**Computed density and mean nearest-neighbour distance of crystals of two elements**

This table gives the density and mean nearest-neighbour distance of 12 crystals of two elements. The values come from RPBE calculations run in VASP 6.6.1. No calculation was needed for the mean atomic mass. The formula determines it. The densities here are probably slightly too low. RPBE usually gives volumes slightly larger than measured.

| crystal | density (g/cm³) | mean atomic mass (u) | mean nearest-neighbour distance (Å) |
|---|---|---|---|
| HfB2 (P6/mmm) | 11.0 | 67 | 2.0594 |
| MoB (Cmcm) | 8.4 | 53 | 2.0963 |
| WB (Cmcm) | 15.2 | 97 | 2.1103 |
| Si3Ge (R-3) | 3.4 | 39 | 2.3894 |
| Co3Cu (Cu3Au type) | 8.6 | 60 | 2.5364 |
| Cu2Te (C2/c) | 5.4 | 85 | 2.5450 |
| TiSi (Cmmm) | 4.2 | 38 | 2.6562 |
| RuSb2 (Pnnm) | 8.6 | 115 | 2.6649 |
| AgRe (Cmmm) | 14.8 | 147 | 2.7221 |
| AlW3 (Fm-3m) | 15.2 | 145 | 2.7397 |
| TiGe2 (Immm) | 6.4 | 64 | 2.7898 |
| ZrOs (CsCl type) | 13.0 | 141 | 2.8566 |

The mean atomic mass mostly rises with the density. Crystals with a higher density usually show a higher mean atomic mass. Against the trend, the mean atomic mass of Co3Cu is lower than that of Cu2Te, at 60 u against 85 u. This holds although the density of Co3Cu is higher, at 8.6 g/cm³ against 5.4 g/cm³. The lower density of Cu2Te comes from the room its atoms take up. Its volume per atom is 26.127 Å³, against 11.538 Å³ for Co3Cu. The heavier atoms of Cu2Te do not offset this. Density is mass over volume, so this is the entire reason.